### The elastic constant C12, Young's modulus and density of crystals that contain tungsten

For 8 crystals that contain tungsten, the table gives the elastic constant C12, Young's modulus and density as calculated with PET-MAD-S 1.6. The calculations were run in UPET 0.3.1.

```
crystal,structure,C12 (GPa),Young's modulus (GPa),density (g/cm³)
WSiGe,I4mm,107.98,358.52,11.1
TaW2N3,P-6m2,184.14,326.34,15.8
WO3,P4/nmm,168.54,214.98,6.9
HfWSi,P3m1,83.67,158.22,12.2
GaW4Te8,F-43m,48.79,107.83,9.3
WSbAs3,R-3c,119.28,81.68,8.2
CaWO4,I4_1/amd,34.71,80.74,5.3
Na2WSe4,spinel,13.85,30.95,4.7
```

The two ends of the density column are TaW2N3, whose value of 15.8 g/cm³ is the highest, and Na2WSe4, whose value of 4.7 g/cm³ is the lowest. In this table, a higher density mostly goes along with a higher Young's modulus. One exception is GaW4Te8 compared with WO3: its density is higher, 9.3 g/cm³ against 6.9 g/cm³, but its Young's modulus of 107.83 GPa is lower than the 214.98 GPa of WO3.